## On the volume per atom and Young's modulus of crystals of space group P-3m1

We calculated the volume per atom and Young's modulus of 16 crystals of space group P-3m1 with CHGNet 0.3.0 in the chgnet package. The table reports the results.

\begin{tabular}{lrr}
\hline
crystal & volume per atom (Å³) & Young's modulus (GPa) \\
\hline
Sr2MnPbO6 & 15.3 & 35.8 \\
Pb3Te2Se & 33.7 & 8.9 \\
CsScMo2O8 & 21.2 & 27.4 \\
Mg2NbO3 & 10.1 & 108.9 \\
W2MoO9 & 14.4 & 229.9 \\
MgBe2N2 & 7.7 & 244.5 \\
Cs2SnF6 & 21.1 & 19.3 \\
MnNi2O3 & 10.1 & 123.5 \\
BaCd2Sb2 & 33.7 & 1.9 \\
LiCrS2 & 16.0 & 65.6 \\
BaCd2P2 & 26.4 & 27.8 \\
Gd2O3 & 14.5 & 117.5 \\
Tl2SnF6 & 18.7 & 20.1 \\
BaCd2As2 & 28.9 & 11.9 \\
Rb2SnF6 & 18.5 & 21.7 \\
K2SnF6 & 16.8 & 15.7 \\
\hline
\end{tabular}

Crystals with a larger volume per atom tend to have a lower Young's modulus. BaCd2P2 and K2SnF6 form an exception. The volume per atom of BaCd2P2 (26.4 Å³) is larger than that of K2SnF6 (16.8 Å³). Even so, the Young's modulus of BaCd2P2 (27.8 GPa) is higher than that of K2SnF6 (15.7 GPa). The series BaCd2P2 27.8 GPa, BaCd2As2 11.9 GPa, BaCd2Sb2 1.9 GPa replaces one element by its heavier homologues. Each replacement lowers the Young's modulus.